For 18 crystals that contain aluminium, the band gaps were calculated with r2SCAN+D3(BJ)-ATM, using the unnamed plane-wave code, and the results are collected in the following table. Before the values were computed, the structures were relaxed with PBEsol. The column of mean atomic masses was derived from the formulas, not from the calculations.

| crystal | structure | band gap (eV) | mean atomic mass (u) |
|---|---|---|---|
| Al2N | I4_1/amd | 0.000 | 22.7 |
| TaAlN2 | P3m1 | 0.000 | 59.0 |
| AlIn4Sb2P3 | Cm | 0.283 | 82.3 |
| V2AlGaSe8 | C2 | 0.370 | 69.2 |
| AlGa2In2As5 | R3m | 0.423 | 77.1 |
| Sc3AlN4 | R-3m | 0.606 | 27.2 |
| Li2VAlO4 | Pmmn | 0.736 | 19.5 |
| Sc2AlN3 | P2_1/m | 0.817 | 26.5 |
| AlGa2Sb3 | C222_1 | 0.937 | 88.6 |
| Sc4AlInN6 | Pm | 1.288 | 33.8 |
| AlBi3O6 | Imm2 | 1.543 | 75.0 |
| Sc2AlInN4 | Cm | 1.723 | 36.0 |
| AlIn3O6 | Cm | 1.742 | 46.7 |
| AlGa3O6 | Cm | 3.407 | 33.2 |
| AlAsN2O | Cc | 3.780 | 29.2 |
| Al2GaN3 | Cmc2_1 | 3.968 | 27.6 |
| Y3AlO6 | Cm | 4.111 | 39.0 |
| AlN | wurtzite | 4.819 | 20.5 |

If Sc3AlN4 is compared with Al2GaN3, the values of mean atomic mass, 27.2 u and 27.6 u, are seen to be close, while those of band gap, 0.606 eV and 3.968 eV, are not. When the mean atomic mass is compared with the band gap, no consistent pattern is found for these crystals.